The table lists surface energy, minimum direct gap and electron affinity for 9 films that contain indium, calculated with PBE in VASP.

| crystal | crystal structure | film | surface energy (J/m²) | minimum direct gap (eV) | electron affinity (eV) |
|---|---|---|---|---|---|
| AlIn4Sb3N2(11-20) | R3m | 4.1 Å | 0.13 | 1.07 | 3.898 |
| InCuTe2(110) | I-42d | 8.9 Å | 0.28 | 0.71 | 4.026 |
| GaIn2Sb2As(010) | Cm | 4.5 Å | 0.32 | 1.43 | 3.766 |
| Al2In3SbAs4(11-20) | R3m | 8.6 Å | 0.41 | 1.02 | 3.916 |
| In5Sb2As3(100) | Imm2 | 6.8 Å | 0.42 | 0.65 | 4.312 |
| GaIn5As6(010) | Cm | 19.4 Å | 0.46 | 0.26 | 4.525 |
| Al2InSb2As(010) | Cm | 8.7 Å | 0.47 | 1.10 | 3.929 |
| Ga4InP5(100) | Imm2 | 5.9 Å | 0.74 | 0.81 | 4.781 |
| InAlN2(11-20) | R3m | 6.7 Å | 1.35 | 1.12 | 4.311 |

The surface energy is highest for InAlN2(11-20), at 1.35 J/m², and lowest for AlIn4Sb3N2(11-20), at 0.13 J/m². Across the table, electron affinities and surface energies mostly rise together. Exceptions exist, among them InCuTe2(110) and Al2In3SbAs4(11-20). The electron affinity of InCuTe2(110) is larger (4.026 eV versus 3.916 eV), while its surface energy is lower (0.28 J/m² versus 0.41 J/m²).